### Crystals that contain nitrogen compared by effective hole mass, longitudinal speed of sound, Poisson's ratio and transverse speed of sound

For 6 crystals that contain nitrogen we calculated the effective hole mass, longitudinal speed of sound, Poisson's ratio and transverse speed of sound with r2SCAN, using VASP. The results are collected in the table below.

```
crystal     structure  hole mass (mₑ)  longitudinal speed of sound (km/s)  Poisson's ratio  transverse speed of sound (km/s)
Al4P3N          P-43m             0.4                               8.676             0.26                               5.0
YScN2          P4/mmm             0.4                               8.580             0.19                               5.3
AlGa2BP2N2         Pm             0.3                               7.979             0.24                               4.7
YAl2InN4         P2/m             0.6                               7.969             0.25                               4.6
AlGaInN3       P6_3mc             0.5                               7.228             0.28                               4.0
ScInN2          P-4m2             1.1                               6.319             0.35                               3.0
```

- The table shows an inverse tendency between effective hole mass and longitudinal speed of sound. A larger effective hole mass mostly comes with a lower longitudinal speed of sound.
- Al4P3N and AlGa2BP2N2 go against this tendency. The effective hole mass of Al4P3N (0.4 mₑ) is larger than that of AlGa2BP2N2 (0.3 mₑ), yet its longitudinal speed of sound (8.676 km/s) is higher than the longitudinal speed of sound of AlGa2BP2N2 (7.979 km/s).
- The effective hole mass spans a range from 0.3 mₑ for AlGa2BP2N2 up to 1.1 mₑ for ScInN2.
- Splitting the table by whether the crystals contain indium gives a mean effective hole mass of 0.7 mₑ for those 3 crystals and 0.4 mₑ for the rest.

Calculations of this kind do not tell us whether all of these crystals can be made, and some of them exist only on paper.